# Computed mean nearest-neighbour distance, band gap and maximum zone-centre phonon frequency without LO shift of crystals that contain sodium

Calculations with PBEsol, run in VASP 6.6.1, gave the mean nearest-neighbour distance, band gap and maximum zone-centre phonon frequency without LO shift of 17 crystals that contain sodium, which are listed in the table.

```
crystal             mean nearest-neighbour distance (Å)  band gap (eV)  max. phonon at Γ, no LO shift (cm⁻¹)
NaAlO2 (R-3m)                                     2.040            4.9                                 664.0
KNa2TlF6 (Fm-3m)                                  2.399            3.4                                 500.8
CsNaH2O2 (Pm)                                     1.503            2.5                                3729.8
NaLiTa2O6 (P4/mmm)                                2.133            2.3                                 951.5
NaLaTi2O6 (I-42m)                                 2.055            2.1                                 817.6
NaInS2 (R-3m)                                     2.694            1.8                                 284.1
KNaAl2Te4 (I422)                                  2.844            1.4                                 335.0
CsNaMgSe2 (P-4m2)                                 2.928            1.4                                 256.6
Na2ScInO4 (P-3m1)                                 2.123            1.3                                 611.2
NaTaSe3 (R3c)                                     2.529            0.6                                 276.9
NaCa (P4/mmm)                                     3.750            0.0                                 156.2
NaYAsBr (P4/mmm)                                  2.859            0.0                                 187.4
KNaAl2Ge2 (P4mm)                                  2.811            0.0                                 320.5
Na2ZnGe (F-43m)                                   2.909            0.0                                 214.4
NaLiCo2O4 (Pmm2)                                  1.933            0.0                                 642.3
NaP (P4/mmm)                                      2.785            0.0                                 285.4
Na2AlBC2 (P-6m2)                                  2.126            0.0                                 949.1
```

The largest mean nearest-neighbour distance in the table was found for NaCa (3.750 Å), the smallest mean nearest-neighbour distance for CsNaH2O2 (1.503 Å). On the whole, the mean nearest-neighbour distance was smaller where the maximum zone-centre phonon frequency without LO shift was higher, although the tendency was not strict. The tendency did not hold for NaLiTa2O6 and NaLiCo2O4. Although the maximum zone-centre phonon frequency without LO shift of NaLiTa2O6 was higher (951.5 cm⁻¹, compared with 642.3 cm⁻¹), its mean nearest-neighbour distance came out larger (2.133 Å, compared with 1.933 Å).